Results for single layers: mean nearest-neighbour distance and effective hole mass

PBEsol calculations in the unnamed plane-wave code gave the mean nearest-neighbour distance and effective hole mass listed here for 11 single layers.

\begin{tabular}{lrr}
\hline
crystal & mean nearest-neighbour distance (Å) & hole mass (mₑ) \\
\hline
Hf2TiSnS8 & 2.47 & 0.3 \\
In2Bi2Te5Se & 2.92 & 0.2 \\
RbNbCl6 & 2.49 & 1.2 \\
Bi4Sb2TeS8 & 2.72 & 0.4 \\
ZrTiS6 & 2.29 & 0.4 \\
Sc2Bi2Te5Se & 2.91 & 0.3 \\
PbBi2Te4 & 3.11 & 0.2 \\
Zr8IBrN8Cl6 & 2.31 & 0.4 \\
WMoSe4 & 2.53 & 0.5 \\
TiGeO3 & 1.92 & 1.2 \\
ScSbTe2Se & 2.83 & 0.2 \\
\hline
\end{tabular}

A tendency showed between mean nearest-neighbour distance and effective hole mass: as one rose, the other mostly fell. RbNbCl6 and ZrTiS6 did not fit the tendency. RbNbCl6 had the larger mean nearest-neighbour distance, 2.49 Å against 2.29 Å, and still the larger effective hole mass, 1.2 mₑ against 0.4 mₑ. A similar mean nearest-neighbour distance (2.47 Å for Hf2TiSnS8, 2.49 Å for RbNbCl6) did not mean a similar effective hole mass, which came out as 0.3 mₑ and 1.2 mₑ.